Results for crystals of space group P4mm: density and mean nearest-neighbour distance

For 13 crystals of space group P4mm, the density and mean nearest-neighbour distance were calculated with PET-OMAD-S. The calculations were performed with UPET 0.3.1, and the results are collected in the table. Mean atomic masses were obtained from the chemical formulas rather than from the calculations.

```
crystal,density (g/cm³),mean atomic mass (u),mean nearest-neighbour distance (Å)
KNbO3,4.658,36.0,2.097
TaVSi2As2,8.102,73.0,2.548
In2BiSb,8.216,140.1,3.047
AlIn4Sb4P,6.498,100.4,2.886
SrHfO3,7.568,62.8,2.169
BaSrTi2O6,5.651,41.7,2.074
LiNbO3,3.938,29.6,1.923
TiGeO3,4.473,33.7,1.898
ZrHfSi2SeS,7.077,72.8,2.622
Rb2Cu2TeSe,5.345,84.1,2.858
Ti3Ta2Al11,5.339,50.1,2.748
NaNbO3,4.380,32.8,2.037
TaMo2SbN2,11.044,87.1,2.227
```

Where the density is higher, the mean atomic mass is mostly higher too. Counter to this tendency, the mean atomic mass of TaVSi2As2 (73.0 u) is lower than that of AlIn4Sb4P (100.4 u), even though the density of TaVSi2As2 is higher (8.102 g/cm³ vs 6.498 g/cm³). The lower density of AlIn4Sb4P compared with TaVSi2As2, despite its heavier atoms, is explained by its larger volume per atom, 25.663 Å³ against 14.958 Å³. The tendency is also not followed by SrHfO3 and Rb2Cu2TeSe. A higher density is computed for SrHfO3 (7.568 g/cm³) than for Rb2Cu2TeSe (5.345 g/cm³), whereas the mean atomic mass of SrHfO3, 62.8 u, is lower than that of Rb2Cu2TeSe, 84.1 u. More room is taken up per atom in Rb2Cu2TeSe than in SrHfO3, at 26.130 Å³ and 13.785 Å³ respectively. For this reason Rb2Cu2TeSe is the less dense of the two, although its atoms are heavier. When the crystals are divided according to whether they contain antimony, the mean density is 8.586 g/cm³ for the 3 that do and 5.653 g/cm³ for those that do not. The density is highest for TaMo2SbN2 (11.044 g/cm³) and lowest for LiNbO3 (3.938 g/cm³).